Volume per atom and density across crystals that contain magnesium

These are calculated values, not measured ones: volume per atom and density for 12 crystals that contain magnesium, computed with CHGNet 0.3.0 using the chgnet package. The mean atomic mass column needs no calculation, since it is fixed by the formula.

```
crystal     structure  mean atomic mass (u)  volume per atom (Å³)  density (g/cm³)
MgCdTe2           R3m                  98.0                 35.19            4.623
Mg6Te2SeS3       P31m                  48.0                 27.07            2.945
MgCdHg3S5        Imm2                  89.9                 26.16            5.705
MgCu2SnS4       P-3m1                  49.8                 23.01            3.593
Mg2ScSe3F       P-6m2                  49.9                 19.01            4.361
MgAl3        P6_3/mmc                  26.3                 17.80            2.454
MgSO              R3m                  24.1                 14.29            2.803
MgO          P4_2/mnm                  20.2                 13.00            2.575
MgGaInO4          R3m                  39.0                 12.14            5.333
MgMnF4         P4/mmm                  25.9                 11.20            3.835
MgH2           rutile                   8.8                 10.18            1.431
MgSiO3           Pnma                  20.1                  8.38            3.978
```

The volume per atom ranges from 8.38 Å³ for MgSiO3 up to 35.19 Å³ for MgCdTe2. There is a tendency for the volume per atom to be larger where the mean atomic mass is higher. An exception to this is Mg2ScSe3F compared with Mg6Te2SeS3. Its mean atomic mass is higher (49.9 u against 48.0 u), and still its volume per atom (19.01 Å³) is smaller than that of Mg6Te2SeS3 (27.07 Å³). The trend also fails for MgGaInO4 and MgSO. For MgGaInO4 the mean atomic mass is 39.0 u, against 24.1 u for MgSO, so its mean atomic mass is higher. Its volume per atom, however, is smaller: 12.14 Å³ compared with 14.29 Å³.